Gap between filled and empty levels and maximum atomic spin moment in a set of point defects in crystals that contain iron

The table below lists the gap between filled and empty levels and maximum atomic spin moment of 9 point defects in crystals that contain iron, all calculated with r2SCAN+rVV10 in the unnamed plane-wave code. For the structures themselves we relied on a previous relaxation with r2SCAN.

```
crystal     crystal structure                               defect  gap between filled and empty levels (eV)  max. spin moment of an atom (μB)
CrFeO3                    R-3           Cd-doped, cell of 40 atoms                                     0.000                               3.8
BiFeO3                    R3c         Fe vacancy, cell of 39 atoms                                     0.562                               3.8
KFeSe2                   C2/c           Co-doped, cell of 32 atoms                                     0.452                               3.3
FeNiSb                    R3m         Fe vacancy, cell of 23 atoms                                     0.000                               3.3
CsFeS2                   Immm            N-doped, cell of 32 atoms                                     0.227                               3.3
LiLa2FeO6                 R-3            S-doped, cell of 40 atoms                                     0.956                               2.5
FePS                   P2_1/c           Mn-doped, cell of 36 atoms                                     0.436                               1.4
Nb2FePtSn2              I-42d  Nb-on-Fe antisite, cell of 24 atoms                                     0.000                               1.3
FeS2                     Pnnm         Fe vacancy, cell of 47 atoms                                     0.217                               0.6
```

The mean maximum atomic spin moment is 1.8 μB for the 3 crystals that contain sulfur and 3.0 μB for all the others. In this set, the gap between filled and empty levels does not follow the maximum atomic spin moment in any recognisable way.